### The ionisation energy and surface energy of films that contain oxygen

Set out below are the ionisation energy and surface energy of 15 films that contain oxygen. Every value was calculated with the unnamed plane-wave code, using HSE06.

```
crystal	crystal structure	film	ionisation energy (eV)	surface energy (J/m²)
Sr3SiO(001)	Pnma	3.5 Å	2.7	0.7
Ba2ZrO4(100)	I4/mmm	8.3 Å	4.6	0.8
BaY2NiO5(100)	Immm	3.7 Å	5.0	1.0
SrNiO3(10-10)	P6_3mc	9.3 Å	5.4	0.6
GaBiO3(001)	Pcca	5.0 Å	5.9	0.9
LaNbO4(110)	C2/c	14.6 Å	6.2	1.0
MgVO3(010)	Cmcm	15.2 Å	6.7	0.8
InBiO3(11-20)	R3c	8.8 Å	6.8	0.9
MgGeO3(10-11)	R-3	8.2 Å	7.0	1.7
Ga2O3(010)	Pbcn	7.5 Å	7.6	1.6
SrTa2O6(11-20)	P-31m	5.3 Å	7.7	0.7
NbGaO4(010)	P2/c	11.1 Å	8.4	1.1
SnO2(110)	Pbcn	7.3 Å	8.4	1.3
TiO2(101)	I4_1/amd	14.0 Å	8.5	0.6
HfO2(010)	Pnma	4.9 Å	8.5	0.9
```

One looks in vain here for a systematic link between the surface energy and the ionisation energy. The 3 crystals that contain strontium have a mean surface energy of 0.7 J/m², the remainder one of 1.1 J/m².